### A comparison of elastic constant C12, longitudinal speed of sound and elastic constant C44 in crystals that contain silver

In the following table, 11 crystals that contain silver are compared by their elastic constant C12, longitudinal speed of sound and elastic constant C44. These values come from calculations with SevenNet-0 in SevenNet. These results do not show whether each crystal can be produced in practice, and some of the structures exist only on paper.

```json
[
  {"crystal": "Al4CoAgRu2 (R-3m)", "C12 (GPa)": 145, "longitudinal speed of sound (km/s)": 5.6, "C44 (GPa)": 49},
  {"crystal": "TaCo2Ag (P4/mmm)", "C12 (GPa)": 116, "longitudinal speed of sound (km/s)": 4.3, "C44 (GPa)": 46},
  {"crystal": "Al4NiAgRu2 (R-3m)", "C12 (GPa)": 155, "longitudinal speed of sound (km/s)": 5.3, "C44 (GPa)": 39},
  {"crystal": "Zn2GaAgS4 (I-42m)", "C12 (GPa)": 55, "longitudinal speed of sound (km/s)": 4.7, "C44 (GPa)": 32},
  {"crystal": "Al4AgPtRu2 (R-3m)", "C12 (GPa)": 151, "longitudinal speed of sound (km/s)": 4.9, "C44 (GPa)": 31},
  {"crystal": "MgAg (CsCl type)", "C12 (GPa)": 57, "longitudinal speed of sound (km/s)": 3.6, "C44 (GPa)": 28},
  {"crystal": "Mg2GaAgS4 (I-42m)", "C12 (GPa)": 46, "longitudinal speed of sound (km/s)": 4.9, "C44 (GPa)": 26},
  {"crystal": "Ag2F (CdI2 type)", "C12 (GPa)": 68, "longitudinal speed of sound (km/s)": 3.7, "C44 (GPa)": 22},
  {"crystal": "AlCuAg (half-Heusler)", "C12 (GPa)": 90, "longitudinal speed of sound (km/s)": 4.2, "C44 (GPa)": 15},
  {"crystal": "ZnAg2SiS4 (I-42m)", "C12 (GPa)": 44, "longitudinal speed of sound (km/s)": 4.1, "C44 (GPa)": 15},
  {"crystal": "Cu2AgRu (P3m1)", "C12 (GPa)": 120, "longitudinal speed of sound (km/s)": 3.9, "C44 (GPa)": 13}
]
```

As a rough trend, the elastic constant C44 is higher for crystals whose longitudinal speed of sound is higher. An exception is AlCuAg: its longitudinal speed of sound is higher than that of MgAg (4.2 km/s against 3.6 km/s), yet its elastic constant C44 is lower (15 GPa against 28 GPa). Among these crystals, the longitudinal speed of sound is highest for Al4CoAgRu2 (5.6 km/s) and lowest for MgAg (3.6 km/s).